**Reading a table of mean nearest-neighbour distance and lattice thermal conductivity at 300 K for crystals that contain sulfur**

We calculated the mean nearest-neighbour distance and lattice thermal conductivity at 300 K of 14 crystals that contain sulfur with PBEsol, running the calculations in VASP. The table gathers the results.

| crystal | mean nearest-neighbour distance (Å) | lattice thermal conductivity at 300 K (W/(m K)) |
|---|---|---|
| SnS2 (I-42d) | 2.41 | 1.27 |
| RbNaS (P4/nmm) | 2.98 | 1.51 |
| MgHg2S3 (I-4m2) | 2.50 | 1.57 |
| Rb2S (antifluorite) | 3.32 | 2.54 |
| Na4SeS (P4/mmm) | 2.85 | 3.58 |
| Cd2SeS (P3m1) | 2.55 | 7.85 |
| LiGeBS4 (I-4) | 2.04 | 8.05 |
| SrCaS2 (P4/mmm) | 2.91 | 10.36 |
| ZnCd2S3 (Imm2) | 2.39 | 10.91 |
| ZnGa2S4 (I-4) | 2.29 | 12.83 |
| MgZnS2 (I-42d) | 2.36 | 13.25 |
| ZnBeS2 (R3m) | 2.15 | 27.56 |
| ZnS (P6_3mc) | 2.32 | 34.53 |
| FeS2 (Pa-3) | 2.19 | 48.83 |

The highest lattice thermal conductivity at 300 K belongs to FeS2 (48.83 W/(m K)), the lowest to SnS2 (1.27 W/(m K)). Sort the rows by mean nearest-neighbour distance and the lattice thermal conductivity at 300 K mostly drops as you go, so a larger mean nearest-neighbour distance usually means a lower lattice thermal conductivity at 300 K. The trend breaks for SrCaS2 and SnS2: SrCaS2 has a larger mean nearest-neighbour distance (2.91 Å, against 2.41 Å for SnS2), but the lattice thermal conductivity at 300 K of SrCaS2 is higher, at 10.36 W/(m K) against 1.27 W/(m K). MgZnS2 and LiGeBS4 break the trend as well: MgZnS2 has the larger mean nearest-neighbour distance (2.36 Å against 2.04 Å), yet its lattice thermal conductivity at 300 K of 13.25 W/(m K) is higher than the 8.05 W/(m K) of LiGeBS4. Even with nearly equal mean nearest-neighbour distance, at 2.29 Å for ZnGa2S4 and 2.32 Å for ZnS, the two crystals differ clearly in lattice thermal conductivity at 300 K, which is 12.83 W/(m K) and 34.53 W/(m K).